# The density of states near the Fermi level and formation energy of crystals that contain zirconium

This section records the density of states near the Fermi level and formation energy calculated for 12 crystals that contain zirconium. All values came from PBEsol calculations carried out in CP2K.

| crystal | structure | DOS within 0.2 eV of the Fermi level (states/eV per atom) | formation energy (eV/atom) |
|---|---|---|---|
| ZrPd2 | I4/mmm | 0.615 | -0.76 |
| ZrMoN2 | P-6m2 | 0.257 | -1.10 |
| Zr2NbCN2 | Pm | 0.523 | -1.09 |
| ZrHf2N | Cmmm | 0.432 | -1.15 |
| Zr4ZnPt | C2/m | 0.700 | -0.48 |
| ZrPtSi2 | Pmc2_1 | 0.499 | -0.67 |
| ZrTa2Ge3 | P-3m1 | 0.532 | -0.20 |
| Zr3GaMo3Sn | R3 | 1.099 | -0.11 |
| Zr2Hf3C5 | Immm | 0.141 | -1.04 |
| ZrTaNb2N4 | R-3m | 0.384 | -1.44 |
| ZrCuGe2 | P4/nmm | 0.429 | -0.53 |
| ZrPtGe2 | P4/nmm | 0.499 | -0.69 |

The density of states near the Fermi level ranged from 0.141 states/eV per atom for Zr2Hf3C5 to 1.099 states/eV per atom for Zr3GaMo3Sn. Crystals with a higher density of states near the Fermi level tended to have a higher formation energy as well. This tendency did not hold for Zr2NbCN2 and ZrCuGe2. Although Zr2NbCN2 had the higher density of states near the Fermi level (0.523 states/eV per atom against 0.429 states/eV per atom), its formation energy of -1.09 eV/atom was lower than the -0.53 eV/atom of ZrCuGe2. Another such case was found for ZrHf2N and Zr2Hf3C5. Of the two, ZrHf2N had the higher density of states near the Fermi level, at 0.432 states/eV per atom compared with 0.141 states/eV per atom for Zr2Hf3C5, but its formation energy was lower, at -1.15 eV/atom against -1.04 eV/atom. The crystals Zr2NbCN2 and ZrTa2Ge3 had nearly the same density of states near the Fermi level (0.523 states/eV per atom and 0.532 states/eV per atom) but clearly different values of formation energy (-1.09 eV/atom and -0.20 eV/atom).